# Calculated density and mean nearest-neighbour distance of crystals that contain silicon

The values in the table come from PET-OMat-S calculations in UPET and give the density and mean nearest-neighbour distance of 9 crystals that contain silicon. We take the mean atomic mass directly from the formula rather than from the calculations. Whether every crystal in this list can be made remains open, since calculations like these do not address it. Some are known only on paper.

| crystal | structure | density (g/cm³) | mean nearest-neighbour distance (Å) | mean atomic mass (u) |
|---|---|---|---|---|
| PdPtSi2 | P2_1/m | 9.76 | 2.4394 | 89.42 |
| GeSiO3 | Amm2 | 4.10 | 1.7640 | 29.74 |
| SnSiO4 | F-43m | 2.56 | 1.6701 | 35.13 |
| SrSi6N8 | Imm2 | 3.39 | 1.7878 | 24.55 |
| Si5GeSnC3 | Cm | 4.05 | 2.0085 | 36.78 |
| Si2Sn | I-4m2 | 3.85 | 2.5099 | 58.29 |
| Ti3W3SiGe2 | P-62m | 10.28 | 2.5849 | 96.50 |
| Hf4SiGeSn2O16 | Pmmm | 7.73 | 1.9588 | 54.50 |
| Ti2PdPtSi2 | Pmn2_1 | 8.39 | 2.4922 | 75.57 |

Ti3W3SiGe2 has the largest mean nearest-neighbour distance in the table, 2.5849 Å, and SnSiO4 has the smallest, 1.6701 Å. In most cases, a crystal with a larger mean nearest-neighbour distance also has a higher mean atomic mass. An exception is SrSi6N8: its mean nearest-neighbour distance of 1.7878 Å is larger than that of SnSiO4 (1.6701 Å), while its mean atomic mass of 24.55 u is lower than that of SnSiO4 (35.13 u). Si2Sn and PdPtSi2 form a further exception: Si2Sn has the larger mean nearest-neighbour distance (2.5099 Å against 2.4394 Å), yet its mean atomic mass of 58.29 u is lower than the 89.42 u of PdPtSi2.